This table holds calculated band gaps for 11 crystals that contain oxygen. The calculations used PW91 and were run in FLEUR MaX-R8.1. Before these calculations, all structures had been relaxed with PBE. Mean atomic masses are given from the formula and are not calculation results.

```
crystal                    band gap (eV)  mean atomic mass (u)
HfTiPb2O6 (P4/mmm)                 1.705                 73.68
BaTaO3 (cubic perovskite)          0.000                 73.26
RbErO2 (R-3m)                      0.000                 71.18
Hg2Ru2O7 (Fd-3m)                   0.000                 65.03
SrHfO3 (cubic perovskite)          3.783                 62.82
ZrHfO4 (P-4m2)                     4.269                 55.62
HfTiO4 (P2/c)                      2.822                 48.39
Sr3Ru2O7 (I4/mmm)                  0.000                 48.08
LaLuAl2O6 (P-3m1)                  3.255                 46.38
CaRuO3 (cubic perovskite)          0.000                 37.83
SrTiO3 (cubic perovskite)          1.820                 36.70
```

The 4 crystals that contain hafnium have a mean band gap of 3.145 eV. The others have a mean of 0.725 eV. No clear link between the band gap and the mean atomic mass is seen here.